**Results for crystals that contain tantalum: Fermi velocity and density of states near the Fermi level**

We calculated the Fermi velocity and density of states near the Fermi level of 8 crystals that contain tantalum with PBEsol. The runs were done in SIESTA 5.4.2. The table below collects the results. The crystal structures were relaxed beforehand with PBE. We list the mean atomic mass for reference. It derives from the formula, not from the calculations.

| crystal | structure | mean Fermi velocity (×10⁵ m/s) | mean atomic mass (u) | DOS within 0.2 eV of the Fermi level (states/eV per atom) |
|---|---|---|---|---|
| TaSiGe2 | P3m1 | 2.5 | 89 | 0.7 |
| TaCo2Rh | P4/mmm | 2.9 | 100 | 0.9 |
| TiTa | Cmmm | 3.5 | 114 | 1.8 |
| TaNbN2 | P-3m1 | 4.4 | 75 | 0.3 |
| TaW | R-3m | 4.8 | 182 | 1.1 |
| TaVC2 | P4/mmm | 5.2 | 64 | 0.5 |
| TaW | CsCl type | 6.9 | 182 | 0.7 |
| TaNbC2 | P4/mmm | 8.6 | 74 | 0.3 |

Crystals with a higher density of states near the Fermi level tend to have a higher mean atomic mass. The trend is not strict. TaCo2Rh and TaW (CsCl type) form an exception. TaCo2Rh leads in density of states near the Fermi level, with 0.9 states/eV per atom against 0.7 states/eV per atom. Its mean atomic mass is lower nonetheless, with 100 u against 182 u.